A table of band gap and electron affinity for films with (001) faces

The band gap and electron affinity of 9 films with (001) faces fill the table below. None of these numbers is measured. CP2K computes them all with rev-vdW-DF2.

| crystal | crystal structure | film | band gap (eV) | electron affinity (eV) |
|---|---|---|---|---|
| ScN(001) | rock salt | 6.8 Å | 0.160 | 3.599 |
| Sr2PdO3(001) | Immm | 6.4 Å | 0.251 | 2.892 |
| SnSe(001) | – | 12 Å, Se at the surface | 0.587 | 3.688 |
| Sn2SeS(001) | – | 12 Å, S at the surface | 0.791 | 3.542 |
| PbSnS2(001) | – | 12 Å, Sn at the surface | 1.154 | 3.558 |
| PbS(001) | – | 12 Å, Pb at the surface | 1.276 | 3.058 |
| SiGe4(001) | C2/m | 8.5 Å, H-capped | 1.328 | 3.225 |
| Rb2CaH4(001) | – | 15 Å, H at the surface | 3.245 | 0.846 |
| Rb2CaH3Cl(001) | – | 15 Å, Cl at the surface | 3.646 | 1.802 |

Between Rb2CaH4(001), at 0.846 eV, and SnSe(001), at 3.688 eV, lie the electron affinities of all the other crystals. Crystals with a larger electron affinity mostly have a smaller band gap. Compare PbSnS2(001) with Sr2PdO3(001). The electron affinity is larger for PbSnS2(001), 3.558 eV against 2.892 eV, and still the band gap of PbSnS2(001) is larger: 1.154 eV against 0.251 eV. The 3 crystals that contain tin have a mean electron affinity of 3.596 eV, while the others average 2.570 eV.